Table of band gap and ionisation energy for films that contain mercury

Calculated band gap and ionisation energy of 15 films that contain mercury. Method r2SCAN, program VASP.

| crystal | crystal structure | film | band gap (eV) | ionisation energy (eV) |
|---|---|---|---|---|
| HgTe(10-10) | wurtzite | 12.0 Å | 0.62 | 5.090 |
| HgP4(010) | P2_1/c | 10.4 Å | 0.68 | 5.105 |
| CdHg4Te5(100) | I-4m2 | 6.9 Å | 1.03 | 5.110 |
| CdHg2Te2Se(11-20) | P3m1 | 9.2 Å | 1.16 | 5.369 |
| Cd2Hg3Te3Se2(010) | Cm | 9.2 Å | 1.17 | 5.442 |
| ZnCd2Hg3Te3S3(010) | Cm | 6.5 Å | 1.28 | 5.562 |
| CdHgTeS(11-20) | R3m | 8.9 Å | 1.43 | 5.585 |
| CdHgTeSe(11-20) | P3m1 | 9.1 Å | 1.30 | 5.685 |
| Hg2SeS(11-20) | P3m1 | 10.6 Å | 0.81 | 5.721 |
| ZnHgSe2(11-20) | R3m | 6.2 Å | 1.50 | 5.766 |
| CdHgSeS(11-20) | R3m | 6.4 Å | 1.42 | 5.806 |
| CdHg4S5(100) | Imm2 | 4.2 Å | 1.64 | 5.823 |
| Cd2HgS3(11-20) | P3m1 | 8.3 Å | 1.65 | 6.081 |
| Mg2Hg2SeS3(11-20) | R3m | 10.5 Å | 1.74 | 6.082 |
| ZnHgSeS(11-20) | P3m1 | 8.1 Å | 1.74 | 6.094 |

ZnHgSeS(11-20) tops the table in ionisation energy with 6.094 eV, and HgTe(10-10) comes last with 5.090 eV. Band gap and ionisation energy tend to rise together in this table. An exception is Cd2Hg3Te3Se2(010): its band gap is larger than that of Hg2SeS(11-20) (1.17 eV against 0.81 eV), yet its ionisation energy is lower (5.442 eV against 5.721 eV). Averaged over the 8 crystals that contain sulfur, ionisation energy is 5.844 eV. The remaining crystals average 5.367 eV.